## Calculated values: maximum gap near the Fermi level and distance to the site's neighbours of point defects in crystals that contain oxygen

For 7 point defects in crystals that contain oxygen, the table gives the maximum gap near the Fermi level and distance to the site's neighbours as calculated with PBEsol in Quantum ESPRESSO 7.5.

```
crystal  crystal structure                                            defect  max. gap near the Fermi level (eV)  mean distance to neighbours (Å)
ZnO                   Imm2  12.5% N, −4.5% biaxial strain in the (110) plane                               0.325                            1.908
In2O3                 Pbcn                                          12.5% Ga                               1.037                            2.047
La2O3                P-3m1   11.1% F, −1% biaxial strain in the (0001) plane                               3.111                            2.813
TiO2              P4_2/mnm                                          12.5% Pd                               0.630                            1.996
RbIO3                  R3m                                            25% Ba                               1.848                            3.064
SrTiO3    cubic perovskite                                          14.3% La                               2.079                            2.709
BaTiO3                Amm2                                           8.33% H                               2.048                            2.114
```

A larger maximum gap near the Fermi level mostly goes with a larger distance to the site's neighbours. Against this tendency, SrTiO3 with 14.3% La has a larger maximum gap near the Fermi level than RbIO3 with 25% Ba (2.079 eV and 1.848 eV) and still a smaller distance to the site's neighbours (2.709 Å and 3.064 Å).

In the table, the largest distance to the site's neighbours belongs to RbIO3 with 25% Ba (3.064 Å) and the smallest distance to the site's neighbours to ZnO with 12.5% N (1.908 Å). Nearly equal maximum gap near the Fermi level does not imply similar distance to the site's neighbours: SrTiO3 with 14.3% La and BaTiO3 with 8.33% H have 2.079 eV and 2.048 eV, but 2.709 Å and 2.114 Å.